This memo covers 9 crystals that contain calcium. For each one the table gives volume per atom, density, minimum direct gap and effective electron mass, as calculated with PBE in CP2K 2026.2.

```
crystal    structure  volume per atom (Å³)  density (g/cm³)  minimum direct gap (eV)  electron mass (mₑ)
Ca2SbBr        P-6m2                 38.69              3.0                     1.36                 0.3
RbKCa2F6       Fm-3m                 18.42              2.9                     6.29                 0.6
CaTiSO2       P4/mmm                 15.07              3.4                     1.29                 0.5
BaCaHf2O6       I4mm                 14.37              7.3                     3.68                 0.6
CaZn3O4          R3m                 13.76              4.5                     1.03                 0.2
Ca2ZrTiO6       P4mm                 13.74              3.8                     2.97                 0.8
Ca2TiPbO6     P4/mmm                 13.71              5.2                     1.14                 0.2
CaSO4         Pmn2_1                 13.60              2.8                     5.91                 0.5
Ca2ScTaO6       Pmm2                 13.34              5.0                     3.08                 1.1
```

Of all the crystals listed, RbKCa2F6 has the largest minimum direct gap (6.29 eV) and CaZn3O4 the smallest (1.03 eV). In most cases a larger effective electron mass goes along with a larger minimum direct gap. Compare Ca2ZrTiO6 with CaSO4: Ca2ZrTiO6 has the larger effective electron mass, 0.8 mₑ against 0.5 mₑ, and still its minimum direct gap is smaller, 2.97 eV against 5.91 eV. If we split the table, the 3 crystals that contain titanium come to 1.80 eV on average for minimum direct gap, and the remaining ones to 3.56 eV.